This table gives calculated volume per atom and density for 9 crystals of space group R3m. The method is PET-MAD-S 1.6, and the calculations were done in UPET 0.3.1. Unlike the other columns, the mean atomic mass needs no calculation. The formula fixes it.

| crystal | volume per atom (Å³) | density (g/cm³) | mean atomic mass (u) |
|---|---|---|---|
| Sc2AlInN4 | 10.84 | 5.507 | 36 |
| HfSnPb2O6 | 14.07 | 9.528 | 81 |
| GaSiP | 20.22 | 3.525 | 43 |
| Si3Ge | 20.76 | 3.138 | 39 |
| Al3InAsP3 | 22.37 | 3.374 | 45 |
| Si3Ge2Sn5 | 27.97 | 4.886 | 82 |
| ZnGeSb2 | 28.76 | 5.506 | 95 |
| HgCdSe2 | 29.32 | 6.667 | 118 |
| AlAuTe2 | 30.71 | 6.478 | 120 |

As a rule here, the mean atomic mass is higher in crystals whose volume per atom is larger. Not every crystal fits. Si3Ge has the larger volume per atom (20.76 Å³, against 14.07 Å³ for HfSnPb2O6) but the lower mean atomic mass (39 u, against 81 u).

These are calculated crystals, and the calculations do not show that all of them can be made. Some have never existed outside of paper.